This table holds calculated density of states near the Fermi level, outward shift of the neighbours and defect formation energy for 14 point defects in crystals that contain silicon, obtained with PBE in the unnamed plane-wave code.

| crystal | crystal structure | defect | DOS within 0.4 eV of the Fermi level (states/eV per atom) | mean outward shift of neighbours (Å) | defect formation energy (eV) |
|---|---|---|---|---|---|
| CoSi2 | fluorite | Co vacancy, cell of 23 atoms | 0.36 | -0.025 | 2.525 |
| BaEuSi4 | P-3m1 | Ba vacancy, cell of 23 atoms | 0.84 | -0.046 | 2.478 |
| V5Si3 | P6_3/mcm | V vacancy (15-fold site), cell of 31 atoms | 0.81 | -0.001 | 2.387 |
| ScNbSi2 | Pmc2_1 | Si vacancy (next to 4 Nb, 3 Sc and 2 Si), cell of 31 atoms | 0.43 | -0.028 | 2.326 |
| GdPdRuSi2 | I-4m2 | Si-on-Pd antisite, cell of 25 atoms | 0.57 | 0.029 | 1.850 |
| Ni3PtSi4 | Pm | Ni vacancy (site 3 of 3), cell of 31 atoms | 0.31 | -0.033 | 1.797 |
| Pt8Si5Ge3 | Pm | Pt vacancy (site 1 of 6), cell of 31 atoms | 0.28 | -0.096 | 1.604 |
| Si2Ge5Sn | P3m1 | Sn vacancy, cell of 31 atoms | 0.24 | -0.520 | 1.560 |
| Pd2Pt2Si3Ge | Pm | Pd vacancy (next to 2 Ge, 4 Pt and 4 Si), cell of 31 atoms | 0.28 | -0.103 | 1.402 |
| Si2GeC | Pmc2_1 | Ge-on-Si antisite (site 1 of 2), cell of 32 atoms | 0.10 | 0.074 | 0.668 |
| SiGe2Pb | P3m1 | Pb vacancy (next to 4 Ge), cell of 31 atoms | 0.30 | -0.649 | 0.621 |
| SiGe5Sn2 | R3m | Ge-on-Sn antisite (next to 4 Ge), cell of 32 atoms | 0.09 | -0.116 | -0.116 |
| TaSi5C6 | P3m1 | Si-on-Ta antisite, cell of 48 atoms | 0.12 | -0.158 | -0.420 |
| Ni7IrSi6Ge2 | Pm | Si-on-Ge antisite (next to 1 Ir, 5 Ni and 2 Si), cell of 32 atoms | 0.30 | -0.042 | -0.501 |

The lowest density of states near the Fermi level in the table belonged to the Ge-on-Sn antisite in SiGe5Sn2 (0.09 states/eV per atom), the highest to the Ba vacancy in BaEuSi4 (0.84 states/eV per atom). On the whole, the defect formation energy rose with the density of states near the Fermi level, though not in every case.

One exception was the Si-on-Ge antisite in Ni7IrSi6Ge2: its density of states near the Fermi level was higher than that of the Ge-on-Si antisite in Si2GeC (0.30 states/eV per atom against 0.10 states/eV per atom), yet its defect formation energy was lower (-0.501 eV against 0.668 eV). Across the table, the 7 crystals that contain germanium had a mean density of states near the Fermi level of 0.23 states/eV per atom, and the others one of 0.49 states/eV per atom. The defects were neutral, and their energies were for atoms exchanged with the pure elements.